Table of mean nearest-neighbour distance and density for 17 crystals that contain silicon. The calculations were done in CP2K with rev-vdW-DF2.

\begin{tabular}{lrr}
\hline
crystal & mean nearest-neighbour distance (Å) & density (g/cm³) \\
\hline
SiO2 (P3\_221) & 1.6280 & 2.691 \\
ZrSiO4 (Pmc2\_1) & 1.7599 & 2.902 \\
Si5C3 (Pm) & 1.8496 & 2.853 \\
Si4Ge2PbC3 (R3m) & 2.1195 & 5.335 \\
TaSi5Ge3C3 (P3m1) & 2.1671 & 5.227 \\
SnGeSiC (R3m) & 2.1679 & 5.288 \\
CoSi2 (fluorite) & 2.3180 & 4.984 \\
SiPbP2 (R3m) & 2.3689 & 4.585 \\
Si3Ge (P3m1) & 2.3831 & 3.080 \\
SiGe5 (Imm2) & 2.4559 & 4.617 \\
SiGe5 (P3m1) & 2.4648 & 4.613 \\
Ta3SiGe4 (P-43m) & 2.4800 & 7.262 \\
Nb5Pt3Si8 (Pm) & 2.4970 & 8.597 \\
RuMoSi (half-Heusler) & 2.5146 & 7.634 \\
Ru2SiAs (Heusler) & 2.6114 & 9.240 \\
Ta2SiGe (Pmmm) & 2.6207 & 11.724 \\
Zr2Si (R-3m) & 2.6251 & 5.422 \\
\hline
\end{tabular}

In most cases the crystal with the higher density also has the larger mean nearest-neighbour distance. Si4Ge2PbC3 and Si3Ge don't fit this. The density of Si4Ge2PbC3 is higher (5.335 g/cm³ vs. 3.080 g/cm³), but its mean nearest-neighbour distance of 2.1195 Å is smaller than the 2.3831 Å of Si3Ge. Keep in mind that these calculations say nothing about whether every crystal here can actually be made. Some exist only on paper.